Screening crystals of space group P-31m that contain nitrogen by elastic constant C44, lattice parameter c and elastic constant C12

This screening covered 11 crystals of space group P-31m that contain nitrogen. Their elastic constant C44, lattice parameter c and elastic constant C12 were computed with MACE-MPA-0 in MACE 0.3.16 and are collected in the table. The mean atomic mass column needs no calculation, since it is fixed by the formula of each crystal.

```
crystal	C44 (GPa)	c (Å)	mean atomic mass (u)	C12 (GPa)
Mn2FeC6N6	62	6.4639	21.46	45.2
V6PN2	74	4.6327	40.52	152.0
Mn2N	86	4.3775	41.29	49.8
Mo2N	97	4.9403	68.64	229.1
HfTi5N6	101	5.3274	41.82	145.1
Ta2N	106	4.9074	125.30	228.2
W2N	125	4.7473	127.23	210.9
HfNb5N6	135	5.7322	60.59	261.0
Cr2N	147	4.4523	39.33	186.5
HfMo5N6	172	5.7750	61.86	253.7
HfW5N6	195	5.8061	98.48	364.8
```

- HfW5N6 has the highest elastic constant C44 in the set, at 195 GPa, while the lowest elastic constant C44 belongs to Mn2FeC6N6, at 62 GPa.
- Where the elastic constant C12 is higher, the elastic constant C44 is usually higher too.
- Compare Mo2N and Cr2N. The elastic constant C12 of Mo2N (229.1 GPa) is higher than that of Cr2N (186.5 GPa), but the elastic constant C44 of Mo2N (97 GPa) is lower than that of Cr2N (147 GPa).
- Mean elastic constant C44: 151 GPa for the 4 crystals that contain hafnium, 100 GPa for all others.
- Moving down the group in Cr2N 147 GPa, Mo2N 97 GPa, W2N 125 GPa, the elastic constant C44 does not follow a single direction.